Collected below are the minimum direct gaps of 12 crystals that contain oxygen, obtained from PBEsol0 calculations carried out with VASP. The structures used here are those obtained from a preceding relaxation with PBEsol. The column for mean atomic mass stands apart from the others, being derived from the formula rather than calculated.

| crystal | minimum direct gap (eV) | mean atomic mass (u) |
|---|---|---|
| SiO2 (P4_2/mnm) | 8.001 | 20 |
| YSc2InO6 (R32) | 4.461 | 39 |
| SnPbO3 (P4mm) | 4.636 | 75 |
| RbLaO2 (R-3m) | 5.483 | 64 |
| CrIn2O6 (P-31m) | 2.374 | 42 |
| HfO2 (Pbca) | 6.664 | 70 |
| Ca2TiPbO6 (P4/mmm) | 3.658 | 43 |
| TiSiO4 (Cmmm) | 3.409 | 23 |
| MgZn3O4 (P3m1) | 3.539 | 36 |
| SnO2 (P3_121) | 3.989 | 50 |
| TiO2 (Pbca) | 4.536 | 27 |
| TiO2 (Pbcn) | 4.964 | 27 |

Of the crystals listed, SiO2 has the largest minimum direct gap, at 8.001 eV, and CrIn2O6 the smallest, at 2.374 eV. Across these crystals, mean atomic mass and minimum direct gap appear to vary independently of one another.